## Calculated values of minimum optical phonon frequency, maximum zone-centre phonon frequency without LO shift and volume per atom for a set of crystals that contain gallium

This table collects 6 crystals that contain gallium. Their minimum optical phonon frequency, maximum zone-centre phonon frequency without LO shift and volume per atom were calculated with VASP 6.6.1 at the PBE level.

```json
[
  {"crystal": "Al2GaIn2As5 (R3m)", "min. optical phonon at Γ (cm⁻¹)": 34.83, "max. phonon at Γ, no LO shift (cm⁻¹)": 355, "volume per atom (Å³)": 25.926},
  {"crystal": "Ga4As3P (R3m)", "min. optical phonon at Γ (cm⁻¹)": 52.03, "max. phonon at Γ, no LO shift (cm⁻¹)": 344, "volume per atom (Å³)": 23.017},
  {"crystal": "Al4GaP5 (I-4m2)", "min. optical phonon at Γ (cm⁻¹)": 87.22, "max. phonon at Γ, no LO shift (cm⁻¹)": 467, "volume per atom (Å³)": 20.864},
  {"crystal": "LiGaO2 (P4/mmm)", "min. optical phonon at Γ (cm⁻¹)": 87.84, "max. phonon at Γ, no LO shift (cm⁻¹)": 650, "volume per atom (Å³)": 8.684},
  {"crystal": "LiMg6GaO8 (P4/mmm)", "min. optical phonon at Γ (cm⁻¹)": 136.67, "max. phonon at Γ, no LO shift (cm⁻¹)": 640, "volume per atom (Å³)": 9.506},
  {"crystal": "YAlGaN3 (Imm2)", "min. optical phonon at Γ (cm⁻¹)": -220.69, "max. phonon at Γ, no LO shift (cm⁻¹)": 603, "volume per atom (Å³)": 11.191}
]
```

Of all entries, LiGaO2 has the smallest volume per atom and Al2GaIn2As5 the largest, at 8.684 Å³ and 25.926 Å³ respectively. On the whole, volume per atom and maximum zone-centre phonon frequency without LO shift move in opposite directions here: a larger volume per atom usually comes with a lower maximum zone-centre phonon frequency without LO shift. One exception is Al2GaIn2As5. Its volume per atom is larger than that of Ga4As3P (25.926 Å³ against 23.017 Å³), yet its maximum zone-centre phonon frequency without LO shift is higher (355 cm⁻¹ against 344 cm⁻¹).

In the phonon table below, a negative frequency stands for an imaginary one. An imaginary frequency means the structure is not stable in this form.